Calculations with r2SCAN+D3(BJ) in GPAW 26.7.0 supplied the density and volume per atom shown here for 9 elemental crystals.

```
crystal,structure,density (g/cm³),volume per atom (Å³)
Os,hcp,22.9,13.8
W,fcc,19.0,16.1
Ru,hcp,12.5,13.4
Sb,R-3m,6.6,30.5
La,hcp,6.3,36.7
Ti,hcp,4.7,16.9
Y,hcp,4.5,32.8
C,P6_3/mmc,3.6,5.6
Mg,hcp,1.8,22.3
```

- Here, density and volume per atom show no consistent connection.
- Density is the mean atomic mass divided by the volume per atom. With mass in u and volume in Å³, multiplying by 1.6605 gives g/cm³.
- Os has the highest density in the table, at 22.9 g/cm³, and Mg the lowest, at 1.8 g/cm³.